Results for films that contain germanium: ionisation energy, electron affinity and minimum direct gap

Each of the 6 films that contain germanium below is given with its ionisation energy, electron affinity and minimum direct gap. These were calculated with PBE+D3 in SIESTA. Before these calculations, all crystal structures had been relaxed with PBEsol.

| crystal | crystal structure | film | ionisation energy (eV) | electron affinity (eV) | minimum direct gap (eV) |
|---|---|---|---|---|---|
| ZnGeN2(11-20) | R3m | 8.0 Å | 5.341 | 4.867 | 0.5 |
| MgGeN2(11-20) | P3m1 | 8.0 Å | 4.701 | 3.939 | 0.8 |
| SiGeO4(001) | P-42_1m | 16.7 Å | 6.210 | 5.384 | 0.8 |
| SiGeSn(100) | Imm2 | 8.3 Å, H-capped | 4.417 | 3.587 | 0.8 |
| Si2GeN4(010) | P2_1/m | 7.4 Å | 5.701 | 4.684 | 1.0 |
| Li2ZnGeO4(010) | C2/m | 4.4 Å | 5.260 | 3.635 | 1.6 |

SiGeO4(001) has the highest ionisation energy in the table, 6.210 eV. SiGeSn(100) has the lowest ionisation energy, 4.417 eV. A higher ionisation energy goes with a larger electron affinity in most cases here. Si2GeN4(010) and ZnGeN2(11-20) go against this. The ionisation energy of Si2GeN4(010) is higher, 5.701 eV against 5.341 eV. Yet its electron affinity is smaller, 4.684 eV against 4.867 eV.